Values of effective hole mass and static permittivity for crystals that contain barium

Listed are 11 crystals that contain barium with their effective hole mass and static permittivity, each calculated with PBEsol in VASP.

\begin{tabular}{lrrr}
\hline
crystal & structure & hole mass (mₑ) & static relative permittivity \\
\hline
BaZnC2O6 & R-3m & 1.72 & 11.76 \\
BaCO3 & Pnma & 1.40 & 7.97 \\
BaSrZr2O6 & Amm2 & 1.25 & 62.95 \\
BaSr2Cl6 & P-6 & 1.24 & 11.63 \\
BaLaAlO4 & I4mm & 1.20 & 27.28 \\
BaNa3LuSe4 & P-43m & 1.16 & 7.56 \\
BaI2 & Pnma & 0.85 & 11.75 \\
BaCaO2 & P-6m2 & 0.85 & 18.19 \\
Ba2CdSe2F2 & P-4m2 & 0.76 & 12.15 \\
BaLi2S2 & P-3m1 & 0.66 & 10.51 \\
Ba4TeS3 & Pm-3m & 0.42 & 18.88 \\
\hline
\end{tabular}

Of the crystals listed, BaZnC2O6 has the largest effective hole mass, at 1.72 mₑ, and Ba4TeS3 the smallest effective hole mass, at 0.42 mₑ. No evident pattern links the effective hole mass to the static permittivity among these crystals. The mean effective hole mass is 1.28 mₑ for the 5 crystals that contain oxygen and 0.85 mₑ for all others. Nearly equal in effective hole mass (1.25 mₑ and 1.24 mₑ), BaSrZr2O6 and BaSr2Cl6 differ clearly in static permittivity (62.95 and 11.63).